Worked example: the maximum shift of a host atom, outward shift of the neighbours and density of states near the Fermi level of point defects in crystals that contain copper

The following table gives calculated values for the maximum shift of a host atom, outward shift of the neighbours and density of states near the Fermi level of 19 point defects in crystals that contain copper. The calculations were carried out in the unnamed plane-wave code with r2SCAN.

```
crystal        crystal structure                                                                        defect  max. shift of a host atom (Å)  mean outward shift of neighbours (Å)  DOS within 0.4 eV of the Fermi level (states/eV per atom)
Cu5AuSn2                    Amm2                             Sn-on-Cu antisite (site 3 of 3), cell of 32 atoms                            0.5                                  0.10                                                       0.25
Cu6SnO8                    Fm-3m                                                   O vacancy, cell of 29 atoms                            0.3                                 -0.14                                                       0.44
LaCu7O12                    Im-3                             La-on-Cu antisite (6-fold site), cell of 40 atoms                            0.3                                  0.27                                                       0.29
Cu3SbTe4                   I-42m                                           Cu-on-Sb antisite, cell of 40 atoms                            0.3                                 -0.26                                                       0.45
SrCu2O3                     Cmmm                                                  Sr vacancy, cell of 35 atoms                            0.2                                  0.14                                                       0.28
AlCu3Ag3Sn                    Pm                             Al-on-Cu antisite (site 3 of 3), cell of 32 atoms                            0.2                                  0.02                                                       0.25
Al2Cu                       Cmcm                          Al vacancy (next to 8 Al and 4 Cu), cell of 35 atoms                            0.2                                 -0.05                                                       0.32
SrCu4As2                    R-3m                          Cu vacancy (next to 4 As and 6 Cu), cell of 27 atoms                            0.2                                 -0.07                                                       0.21
AlCu6Sn                     Pmm2                                    Cu vacancy (site 2 of 4), cell of 31 atoms                            0.1                                 -0.02                                                       0.29
Cu3Ag3Sn2                     Pm                             Sn-on-Ag antisite (site 1 of 3), cell of 32 atoms                            0.1                                  0.06                                                       0.24
CuBi                   NiAs type                                           Cu-on-Bi antisite, cell of 32 atoms                            0.1                                 -0.13                                                       0.38
In4CuAg                     I422                                                  Cu vacancy, cell of 23 atoms                            0.1                                 -0.03                                                       0.40
Cu3AsS4                    P-43m                                                  Cu vacancy, cell of 31 atoms                            0.1                                 -0.04                                                       0.43
GaCuS2                    Pmn2_1                                                  Cu vacancy, cell of 31 atoms                            0.1                                 -0.05                                                       0.12
ZrTaCu                      I4mm                                           Ta-on-Zr antisite, cell of 27 atoms                            0.1                                 -0.03                                                       0.86
Ti2Al2NiCu2Ir              P-4m2                                           Al-on-Ir antisite, cell of 32 atoms                            0.1                                  0.06                                                       0.46
Cu3Ge                   P6_3/mmc                                           Cu-on-Ge antisite, cell of 24 atoms                            0.1                                 -0.02                                                       0.28
Cu6RhIr                    P-6m2                             Ir-on-Cu antisite (site 1 of 2), cell of 24 atoms                            0.1                                  0.02                                                       0.82
Hf2Cu                     I4/mmm  Hf-on-Cu antisite, −0.8% biaxial strain in the (001) plane, cell of 27 atoms                            0.0                                  0.03                                                       0.73
```

For the crystals listed, outward shift of the neighbours and density of states near the Fermi level appear to be unrelated. Among these crystals, the outward shift of the neighbours is largest for the La-on-Cu antisite in LaCu7O12 and smallest for the Cu-on-Sb antisite in Cu3SbTe4, with values of 0.27 Å and -0.26 Å respectively.